# Computed band gaps of crystals that contain nitrogen

Listed below are the band gaps of 17 crystals that contain nitrogen. The values were calculated with the unnamed plane-wave code at the r2SCAN+rVV10 level. Mean atomic masses were obtained from the formulae rather than from the calculations.

```
crystal,mean atomic mass (u),band gap (eV)
TaN (P-62m),97.48,0.0
GdN (rock salt),85.63,0.0
LuN (rock salt),94.49,0.1
CrN (Pmmn),33.00,0.3
ZnSnN2 (Pna2_1),53.03,0.5
SrHfN2 (R-3m),73.53,0.6
LaTiO2N (P1),46.56,0.6
LaTiO2N (Pmma),46.56,1.1
LaN (P6_3mc),76.46,1.4
LaTiO2N (P2_1),46.56,1.5
LaN (P4/nmm),76.46,1.7
GaN (wurtzite),41.87,2.4
BN (Fmm2),12.41,3.9
ZnSiN2 (Pna2_1),30.37,3.9
Be3N2 (P6_3/mmc),11.01,4.0
BN (R3m),12.41,4.6
AlN (rock salt),20.49,5.5
```

As a general tendency, crystals whose band gap is larger have a lower mean atomic mass. This tendency is not followed by LaN (P4/nmm) and CrN. Although the band gap of LaN (P4/nmm) is larger (1.7 eV against 0.3 eV), its mean atomic mass of 76.46 u is higher than the 33.00 u of CrN.